# Crystals of space group I4/mmm that contain germanium: calculated density of states near the Fermi level and lattice parameter c

We calculate the density of states near the Fermi level and lattice parameter c of 9 crystals of space group I4/mmm that contain germanium with AM05 in SIESTA 5.4.2, and the table below gives the results.

| crystal | DOS within 0.2 eV of the Fermi level (states/eV per atom) | c (Å) |
|---|---|---|
| SrCu2Ge2 | 0.31 | 10.18 |
| LaNi2Ge2 | 0.80 | 9.77 |
| MoGe2 | 0.25 | 8.23 |
| Zn3Ge | 0.29 | 7.83 |
| CaCo2Ge2 | 0.46 | 10.23 |
| SrNi2Ge2 | 0.65 | 10.15 |
| SrPd2Ge2 | 0.55 | 10.14 |
| SrAg2Ge2 | 0.30 | 10.76 |
| CaCu2Ge2 | 0.30 | 10.15 |

SrAg2Ge2 has the largest lattice parameter c in the table, 10.76 Å, and Zn3Ge has the smallest lattice parameter c, 7.83 Å. No clear tendency connects lattice parameter c and density of states near the Fermi level in the table. SrCu2Ge2 and SrPd2Ge2 have nearly the same lattice parameter c (10.18 Å and 10.14 Å), but clearly different values of density of states near the Fermi level: 0.31 states/eV per atom and 0.55 states/eV per atom. Averaged over the 4 crystals that contain strontium, the lattice parameter c is 10.31 Å, against 9.24 Å for the remaining crystals.